### Table of surface energy and mean nearest-neighbour distance for films that contain sulfur

This table gives surface energy and mean nearest-neighbour distance for 10 films that contain sulfur. Calculations done in UPET 0.3.1 at the PET-OMAD-S level.

| crystal | crystal structure | film | surface energy (J/m²) | mean nearest-neighbour distance (Å) |
|---|---|---|---|---|
| PbS(110) | rock salt | 18.8 Å | 0.5 | 2.8448 |
| In4CdAs4S(11-20) | R3m | 6.5 Å | 0.5 | 2.5801 |
| Cd2SeS(10-10) | P6_3mc | 3.7 Å | 0.3 | 2.4665 |
| NbPS(001) | Immm | 17.9 Å | 1.4 | 2.4429 |
| NbS2(110) | rutile | 8.5 Å | 0.4 | 2.3570 |
| Zn2SeS(010) | Cm | 9.7 Å | 0.4 | 2.3131 |
| MgZnS2(11-20) | R3m | 5.8 Å | 0.6 | 2.3030 |
| CuInS2(110) | I-42d | 7.8 Å | 0.5 | 2.2807 |
| PdSeS(010) | Pca2_1 | 11.4 Å | 0.8 | 2.2706 |
| CaSO4(001) | Cmcm | 3.5 Å | 0.4 | 1.6384 |

In this table, surface energy does not track mean nearest-neighbour distance in any visible way. Largest value of mean nearest-neighbour distance is for PbS(110) (2.8448 Å). Smallest is for CaSO4(001) (1.6384 Å).